## Bulk modulus, longitudinal speed of sound, mean nearest-neighbour distance and shear modulus of crystals of space group Cm that contain germanium

The 12 crystals of space group Cm that contain germanium in the table come with their bulk modulus, longitudinal speed of sound, mean nearest-neighbour distance and shear modulus. These are r2SCAN results from the unnamed code.

| crystal | bulk modulus (GPa) | longitudinal speed of sound (km/s) | mean nearest-neighbour distance (Å) | shear modulus (GPa) |
|---|---|---|---|---|
| V2Mo2Si7Ge | 196 | 8.3 | 2.569 | 159 |
| VMoSiGe3 | 170 | 6.8 | 2.618 | 139 |
| Si7Ge3SnC5 | 127 | 7.4 | 2.027 | 79 |
| Si7Ge4C | 95 | 7.1 | 2.235 | 66 |
| Si9Ge2Sn | 86 | 7.1 | 2.377 | 61 |
| Si7Ge4Sn | 82 | 6.5 | 2.390 | 58 |
| Si7Ge4Pb | 79 | 5.9 | 2.395 | 55 |
| SiGe2Sn | 68 | 5.2 | 2.457 | 48 |
| Si2Ge4SnPb | 62 | 4.6 | 2.471 | 43 |
| Cu4SiGeTe6 | 57 | 3.9 | 2.548 | 26 |
| Cu2GeSe3 | 65 | 4.0 | 2.381 | 18 |
| Li2GeSe3 | 23 | 3.1 | 2.339 | 10 |

The mean nearest-neighbour distance does not follow the shear modulus in any obvious way. Of all entries, VMoSiGe3 has the largest mean nearest-neighbour distance, 2.618 Å. Si7Ge3SnC5 has the smallest one, 2.027 Å.